The following values of the volume per atom, density and formation energy refer to 19 crystals of space group P4/mmm that contain platinum and were obtained from PET-OMat-S calculations performed with UPET 0.3.1. Unlike the other columns, the mean atomic mass is obtained from the formula alone and not from the calculations.

| crystal | volume per atom (Å³) | density (g/cm³) | mean atomic mass (u) | formation energy (eV/atom) |
|---|---|---|---|---|
| PdPt3 | 15.510 | 18.5 | 172.9 | -0.0228 |
| Fe5Pt | 12.468 | 10.5 | 79.1 | -0.0493 |
| Fe13Pt3 | 12.740 | 10.7 | 82.0 | -0.0534 |
| Fe4Co3Pt | 12.197 | 10.1 | 74.4 | -0.0560 |
| Hg2Pt | 23.298 | 14.2 | 198.8 | -0.0562 |
| Fe5Ni4Pt | 11.832 | 10.0 | 70.9 | -0.0714 |
| Fe5Co4Pt | 11.982 | 9.8 | 71.0 | -0.0741 |
| Fe2Ni9Pt | 11.382 | 10.2 | 69.6 | -0.0779 |
| MnNi9Pt2 | 11.844 | 11.4 | 81.1 | -0.0843 |
| Cu3Pt | 12.791 | 12.5 | 96.4 | -0.0873 |
| GaFe6Pt | 12.545 | 9.9 | 75.0 | -0.0961 |
| CuPt | 13.817 | 15.5 | 129.3 | -0.1295 |
| MnFe2NiPt2 | 13.435 | 12.7 | 102.6 | -0.1769 |
| Nb6PdPt | 17.506 | 10.2 | 107.4 | -0.2008 |
| MnFe2Pt3 | 14.290 | 14.6 | 125.3 | -0.2689 |
| Cd3PtTeSe3 | 23.263 | 8.0 | 112.1 | -0.2720 |
| MnFePt2 | 12.928 | 16.1 | 125.2 | -0.2775 |
| ZnCdPt2 | 16.075 | 14.7 | 142.0 | -0.4466 |
| Al4Ni3Pt | 12.692 | 7.8 | 59.9 | -0.7219 |

Crystals with a larger volume per atom tend, on the whole, to have a higher mean atomic mass as well. An exception is Al4Ni3Pt compared with MnNi9Pt2: its volume per atom is larger, 12.692 Å³ against 11.844 Å³, yet its mean atomic mass, 59.9 u, is lower than the 81.1 u of MnNi9Pt2. For Hg2Pt and Cd3PtTeSe3 the volume per atom is nearly identical (23.298 Å³ and 23.263 Å³), while the mean atomic mass differs noticeably (198.8 u and 112.1 u).